We calculated mean nearest-neighbour distance and formation energy for 11 crystals that contain yttrium with r2SCAN. The unnamed code was used for all runs. The results are listed below.

| crystal | mean nearest-neighbour distance (Å) | formation energy (eV/atom) |
|---|---|---|
| YAl3 (P6_3/mmc) | 2.828 | −0.4816 |
| Y2GaP3 (P-6m2) | 2.754 | −0.9992 |
| YInPt2P (P4/nmm) | 2.643 | −0.8626 |
| Y4AlGaAs6 (P3m1) | 2.637 | −0.9576 |
| YScAg2S4 (Cmm2) | 2.592 | −1.4967 |
| Y2O3 (Pbcn) | 2.235 | −3.8289 |
| Y3InO6 (Pc) | 2.201 | −3.3099 |
| LuYO3 (Cm) | 2.198 | −3.8053 |
| YScGaN3 (C2/c) | 2.175 | −1.3132 |
| YScO3 (cubic perovskite) | 2.157 | −3.3736 |
| YPO4 (I4_1/amd) | 1.670 | −3.3076 |

YAl3 and Y2O3 mark the two ends of the formation energy range. The value is −0.4816 eV/atom for YAl3 and −3.8289 eV/atom for Y2O3. Where the formation energy is higher, the mean nearest-neighbour distance is mostly larger too. YPO4 and Y2O3 go against this tendency. YPO4 has the higher formation energy of the two (−3.3076 eV/atom against −3.8289 eV/atom). Yet its mean nearest-neighbour distance is smaller: 1.670 Å against 2.235 Å. YScO3 and YPO4 have nearly the same formation energy, −3.3736 eV/atom and −3.3076 eV/atom. Their mean nearest-neighbour distances differ clearly: 2.157 Å against 1.670 Å. The mean formation energy is −3.5251 eV/atom for crystals that contain oxygen, of which there are 5. For the rest it is −1.0185 eV/atom.